Gap between filled and empty levels and maximum atomic spin moment of zirconium vacancies

We run r2SCAN calculations in the unnamed plane-wave code on 6 zirconium vacancies and collect their gap between filled and empty levels and maximum atomic spin moment in the table below. We don't relax the structures in these runs. That step uses PBEsol, a different method, and happens first.

| crystal | crystal structure | defect | gap between filled and empty levels (eV) | max. spin moment of an atom (μB) |
|---|---|---|---|---|
| ZrO2 | I4_1/amd | Zr vacancy, cell of 29 atoms | 0.970 | 0.6 |
| ZrTiO4 | P2/c | Zr vacancy, cell of 35 atoms | 0.892 | 0.6 |
| Zr2HfTiO8 | I-42m | Zr vacancy, cell of 23 atoms | 0.718 | 0.7 |
| ZrHfO4 | P-42_1m | Zr vacancy, cell of 23 atoms | 0.086 | 0.6 |
| ZrHfSi2O8 | I-4m2 | Zr vacancy, cell of 47 atoms | 0.000 | 0.3 |
| Zr3HfS8 | P1 | Zr vacancy (site 1 of 3), cell of 23 atoms | 0.000 | 0.4 |

Gap between filled and empty levels and maximum atomic spin moment tend to move together here: a larger gap between filled and empty levels usually comes with a larger maximum atomic spin moment. One exception shows up with the Zr vacancy in ZrO2 and the Zr vacancy in Zr2HfTiO8: the Zr vacancy in ZrO2 has the larger gap between filled and empty levels (0.970 eV against 0.718 eV), and still its maximum atomic spin moment is smaller, 0.6 μB against 0.7 μB.